### Minimum direct gaps of crystals of four elements

I calculated minimum direct gaps for 13 crystals of four elements with PBEsol0, using VASP 6.6.1. The results are collected in the table below. All structures used here had first been relaxed with r2SCAN. The mean atomic mass is not a result of the calculations. It follows directly from the formula. The results do not establish that all of these crystals can be made. Some of them are only known on paper.

```json
[
  {"crystal": "ZrTi2Pb3O9", "structure": "Pmm2", "minimum direct gap (eV)": 4.32, "mean atomic mass (u)": 64},
  {"crystal": "La2YAlO6", "structure": "P-6m2", "minimum direct gap (eV)": 5.88, "mean atomic mass (u)": 49},
  {"crystal": "La2AlBiO6", "structure": "C2/m", "minimum direct gap (eV)": 4.84, "mean atomic mass (u)": 61},
  {"crystal": "GaInAg2O4", "structure": "P-3m1", "minimum direct gap (eV)": 3.37, "mean atomic mass (u)": 58},
  {"crystal": "La2LuAlO6", "structure": "P-6m2", "minimum direct gap (eV)": 5.73, "mean atomic mass (u)": 58},
  {"crystal": "La2ScAlO6", "structure": "C2/m", "minimum direct gap (eV)": 6.21, "mean atomic mass (u)": 45},
  {"crystal": "AlGaAg2O4", "structure": "P-3m1", "minimum direct gap (eV)": 4.50, "mean atomic mass (u)": 47},
  {"crystal": "AlGa3InP5", "structure": "R3m", "minimum direct gap (eV)": 2.59, "mean atomic mass (u)": 51},
  {"crystal": "BaZr2PbO6", "structure": "Amm2", "minimum direct gap (eV)": 5.38, "mean atomic mass (u)": 62},
  {"crystal": "RbK2BiI6", "structure": "Fm-3m", "minimum direct gap (eV)": 4.19, "mean atomic mass (u)": 113},
  {"crystal": "YScInN3", "structure": "Imm2", "minimum direct gap (eV)": 3.38, "mean atomic mass (u)": 48},
  {"crystal": "TaNb2VO10", "structure": "Pm", "minimum direct gap (eV)": 3.33, "mean atomic mass (u)": 41},
  {"crystal": "YScAl2O6", "structure": "P-3m1", "minimum direct gap (eV)": 6.61, "mean atomic mass (u)": 28}
]
```

Of all the crystals, YScAl2O6 has the largest minimum direct gap, at 6.61 eV, and AlGa3InP5 has the smallest, at 2.59 eV. Within this set, the minimum direct gap does not follow the mean atomic mass in any recognizable manner.